Below are 9 point defects in crystals that contain phosphorus with their distance to the site's neighbours and change in volume per atom. All values come from GFN1-xTB calculations run in tblite 0.8.0.

```
crystal     crystal structure                                                              defect  mean distance to neighbours (Å)  change in volume (%)
AlGaIn2P4                 R3m                                                              25% Te                             2.83                  8.69
AlP                  wurtzite                                                            4.17% Te                             2.65                  2.20
In4As3P                 P-42m  S-doped, +1.6% biaxial strain in the (001) plane, cell of 32 atoms                             2.62                  0.54
Ga3InP4                   R3m                                          Sb-doped, cell of 32 atoms                             2.61                  1.31
In6SbP5                    Pm                                          Hg-doped, cell of 24 atoms                             2.59                 -0.65
Al2GaIn4P7                R3m                                                              25% Zn                             2.57                 -0.23
AlInP2                    R3m                                          Sn-doped, cell of 28 atoms                             2.54                 -0.90
Ga2AsP                     Cm   Al-doped, +2% biaxial strain in the (010) plane, cell of 32 atoms                             2.40                 -0.30
In2AsP                    R3m                                                            6.25% Si                             2.33                 -1.40
```

At the two ends of the change in volume per atom range are AlGaIn2P4 with 25% Te, with 8.69 %, and In2AsP with 6.25% Si, with -1.40 %. There is a general tendency for the distance to the site's neighbours to be larger in crystals where the change in volume per atom is larger. Sb-doped Ga3InP4 and S-doped In4As3P break the pattern. Sb-doped Ga3InP4 has the larger change in volume per atom, 1.31 % to 0.54 %, but its distance to the site's neighbours is smaller, 2.61 Å to 2.62 Å.